We calculated the ionisation energy, electron affinity and minimum direct gap of 9 films that contain indium with PBEsol in SIESTA and list the results below. Geometries come from a separate, earlier relaxation with r2SCAN.

```json
[
  {"crystal": "TaInO4(001)", "crystal structure": "P2/c", "film": "5.2 Å", "ionisation energy (eV)": 6.8, "electron affinity (eV)": 4.1, "minimum direct gap (eV)": 2.7},
  {"crystal": "ScInO3(11-20)", "crystal structure": "P3m1", "film": "11.8 Å", "ionisation energy (eV)": 5.1, "electron affinity (eV)": 3.0, "minimum direct gap (eV)": 2.1},
  {"crystal": "AlGaInAs3(11-20)", "crystal structure": "P3m1", "film": "4.2 Å", "ionisation energy (eV)": 5.4, "electron affinity (eV)": 3.5, "minimum direct gap (eV)": 1.9},
  {"crystal": "AlInSbP(11-20)", "crystal structure": "R3m", "film": "4.3 Å", "ionisation energy (eV)": 5.3, "electron affinity (eV)": 3.5, "minimum direct gap (eV)": 1.8},
  {"crystal": "InAlN2(11-20)", "crystal structure": "R3m", "film": "6.6 Å", "ionisation energy (eV)": 5.2, "electron affinity (eV)": 4.1, "minimum direct gap (eV)": 1.2},
  {"crystal": "AlGaIn4N6(010)", "crystal structure": "Cm", "film": "15.3 Å", "ionisation energy (eV)": 5.1, "electron affinity (eV)": 4.4, "minimum direct gap (eV)": 0.7},
  {"crystal": "In3AsPN(11-20)", "crystal structure": "P3m1", "film": "6.0 Å", "ionisation energy (eV)": 4.8, "electron affinity (eV)": 4.4, "minimum direct gap (eV)": 0.6},
  {"crystal": "AlGa3InP5(11-20)", "crystal structure": "R3m", "film": "5.9 Å", "ionisation energy (eV)": 5.4, "electron affinity (eV)": 4.9, "minimum direct gap (eV)": 0.6},
  {"crystal": "InN(10-10)", "crystal structure": "wurtzite", "film": "12.3 Å", "ionisation energy (eV)": 5.1, "electron affinity (eV)": 4.8, "minimum direct gap (eV)": 0.3}
]
```

TaInO4(001) has the largest minimum direct gap in the table, at 2.7 eV, and InN(10-10) the smallest, at 0.3 eV. Crystals with a larger minimum direct gap tend to have a smaller electron affinity. TaInO4(001) is an exception: its minimum direct gap is larger than that of AlGaInAs3(11-20) (2.7 eV against 1.9 eV), yet its electron affinity is larger (4.1 eV against 3.5 eV). Of the crystals listed, 4 contain nitrogen. Their minimum direct gap averages 0.7 eV, that of the others 1.8 eV.